Calculated maximum shift of a host atom and defect formation energy of point defects in crystals that contain germanium

Below are calculated values of the maximum shift of a host atom and defect formation energy for 11 point defects in crystals that contain germanium. The method is PET-MAD-S 1.6, and the program is UPET.

| crystal | crystal structure | defect | max. shift of a host atom (Å) | defect formation energy (eV) |
|---|---|---|---|---|
| LiGeB4 | Pmmm | B vacancy (site 1 of 2), cell of 23 atoms | 0.491 | 2.0 |
| Si2Ge2SnC | P3m1 | Ge-on-C antisite, cell of 24 atoms | 0.406 | -0.6 |
| SiGe | I-4m2 | Si vacancy (next to 2 Ge and 2 Si), cell of 29 atoms | 0.387 | 3.4 |
| Si5Ge7 | P3m1 | Ge vacancy (site 5 of 7), cell of 47 atoms | 0.323 | 2.6 |
| Si7Ge | Pm | Ge vacancy (site 2 of 2), cell of 31 atoms | 0.287 | 4.0 |
| Si4Ge3C | Amm2 | C-on-Si antisite (next to 4 Ge), cell of 32 atoms | 0.281 | 1.2 |
| Si2Ge5C | P3m1 | C-on-Si antisite (next to 4 Ge), cell of 32 atoms | 0.266 | 1.8 |
| Si5Ge | P3m1 | Si vacancy (site 4 of 5), cell of 23 atoms | 0.254 | 3.9 |
| Ge3N4 | Fd-3m | N vacancy, cell of 27 atoms | 0.190 | 2.2 |
| Zr5TaGe4 | P4/m | Zr vacancy (6-fold site), cell of 29 atoms | 0.181 | 3.5 |
| HfTi3Ge4 | Pmmm | Hf-on-Ti antisite (next to 8 Ge and 4 Ti), cell of 32 atoms | 0.074 | 0.1 |

At the top of the range in defect formation energy stands the Ge vacancy in Si7Ge, with 4.0 eV. At the bottom stands the Ge-on-C antisite in Si2Ge2SnC, with -0.6 eV. No clear link between the maximum shift of a host atom and the defect formation energy can be seen here. Among the crystals, 3 contain carbon. Their mean defect formation energy is 0.8 eV, against 2.7 eV for the rest. Each defect is neutral. Its energy is given for atoms exchanged with the pure elements.